# Calculated band gaps of crystals that contain oxygen

In the table below, 7 crystals that contain oxygen are listed together with their band gaps, which were calculated with evGW0@r2SCAN using VASP 6.6.1. All calculations were performed on structures previously relaxed with r2SCAN. It should be noted that the mean atomic mass is taken from the formula rather than from the calculations.

| crystal | structure | band gap (eV) | mean atomic mass (u) |
|---|---|---|---|
| BaCaHf2O6 | P4/mmm | 5.8 | 63 |
| Ba2TiSnO6 | Fm-3m | 5.2 | 54 |
| Ba2ZrTiO6 | Fm-3m | 4.3 | 51 |
| SrZrO3 | I4/mcm | 5.7 | 45 |
| GeO2 | Fd-3m | 7.1 | 35 |
| LiGaO2 | I4_1/amd | 6.1 | 27 |
| CaZnC2O6 | R-3 | 7.7 | 23 |

The smallest band gap is obtained for Ba2ZrTiO6, with 4.3 eV, and the largest for CaZnC2O6, with 7.7 eV. Crystals with a higher mean atomic mass mostly have a smaller band gap. An exception is found in BaCaHf2O6 and Ba2ZrTiO6: BaCaHf2O6 has the higher mean atomic mass of the two (63 u against 51 u), yet its band gap is larger than that of Ba2ZrTiO6 (5.8 eV against 4.3 eV). A mean band gap of 5.1 eV is found for the 3 crystals that contain barium, compared with 6.7 eV for the rest. The calculations do not establish that every crystal listed can be made. Some are hypothetical and exist only on paper.